**Crystals that contain oxygen: extinction coefficient at 589 nm, extinction coefficient at 193 nm and refractive index at 589 nm**

For 6 crystals that contain oxygen, the table gives the extinction coefficient at 589 nm, extinction coefficient at 193 nm and refractive index at 589 nm. The calculations used LAK as implemented in VASP 6.6.1. The structures used here had been relaxed with r2SCAN. The column for mean atomic mass is derived from the formula alone.

| crystal | extinction coefficient at 589 nm | mean atomic mass (u) | extinction coefficient at 193 nm | refractive index at 589 nm |
|---|---|---|---|---|
| BaSrBi2O6 (Cm) | 0.91 | 73.89 | 0.99 | 1.476 |
| Ba2TiTaO6 (Fm-3m) | 0.11 | 59.95 | 1.13 | 1.571 |
| BaSrSb2O6 (Cm) | 0.02 | 56.45 | 0.61 | 2.886 |
| Ba2TaAsO6 (Fm-3m) | 0.00 | 62.65 | 1.45 | 2.480 |
| Ti3Bi4O12 (I4/mmm) | 0.00 | 61.66 | 1.89 | 2.697 |
| Ba2TaBiO6 (R-3) | 0.00 | 76.06 | 1.61 | 2.297 |

Crystals with a higher extinction coefficient at 193 nm mostly have a lower extinction coefficient at 589 nm. BaSrBi2O6 and BaSrSb2O6 go against this tendency. The extinction coefficient at 193 nm of BaSrBi2O6 is higher (0.99 against 0.61), yet its extinction coefficient at 589 nm is higher (0.91 against 0.02).